Fermi velocities of crystals of space group P-6m2

The table below lists the Fermi velocities of 11 crystals of space group P-6m2, as calculated with r2SCAN in VASP. The geometries were taken from an earlier relaxation with PBEsol. It should be noted that the mean atomic mass is taken from the formula rather than from the calculations.

```json
[
  {"crystal": "ZnGeN2", "mean atomic mass (u)": 42, "mean Fermi velocity (×10⁵ m/s)": 3.126},
  {"crystal": "NbCrN2", "mean atomic mass (u)": 43, "mean Fermi velocity (×10⁵ m/s)": 2.709},
  {"crystal": "Ti2SiGe", "mean atomic mass (u)": 49, "mean Fermi velocity (×10⁵ m/s)": 3.783},
  {"crystal": "Co3Pd", "mean atomic mass (u)": 71, "mean Fermi velocity (×10⁵ m/s)": 3.624},
  {"crystal": "TaVSi2", "mean atomic mass (u)": 72, "mean Fermi velocity (×10⁵ m/s)": 3.419},
  {"crystal": "HfNbN2", "mean atomic mass (u)": 75, "mean Fermi velocity (×10⁵ m/s)": 4.706},
  {"crystal": "TaNbN2", "mean atomic mass (u)": 75, "mean Fermi velocity (×10⁵ m/s)": 4.617},
  {"crystal": "Cr2SbTe", "mean atomic mass (u)": 88, "mean Fermi velocity (×10⁵ m/s)": 4.806},
  {"crystal": "TaWN2", "mean atomic mass (u)": 98, "mean Fermi velocity (×10⁵ m/s)": 5.696},
  {"crystal": "FeNiPt2", "mean atomic mass (u)": 126, "mean Fermi velocity (×10⁵ m/s)": 4.593},
  {"crystal": "Ag2AuSn", "mean atomic mass (u)": 133, "mean Fermi velocity (×10⁵ m/s)": 10.204}
]
```

Crystals with a higher mean atomic mass mostly have a higher Fermi velocity as well. TaVSi2 and Ti2SiGe run against this tendency. Although TaVSi2 has the higher mean atomic mass (72 u, compared with 49 u for Ti2SiGe), its Fermi velocity of 3.419 ×10⁵ m/s is lower than the 3.783 ×10⁵ m/s of Ti2SiGe. A further exception is given by FeNiPt2 and HfNbN2. The higher mean atomic mass is found for FeNiPt2 (126 u against 75 u), yet its Fermi velocity (4.593 ×10⁵ m/s) is lower than that of HfNbN2 (4.706 ×10⁵ m/s). The lowest Fermi velocity is obtained for NbCrN2, with 2.709 ×10⁵ m/s, and the highest for Ag2AuSn, with 10.204 ×10⁵ m/s.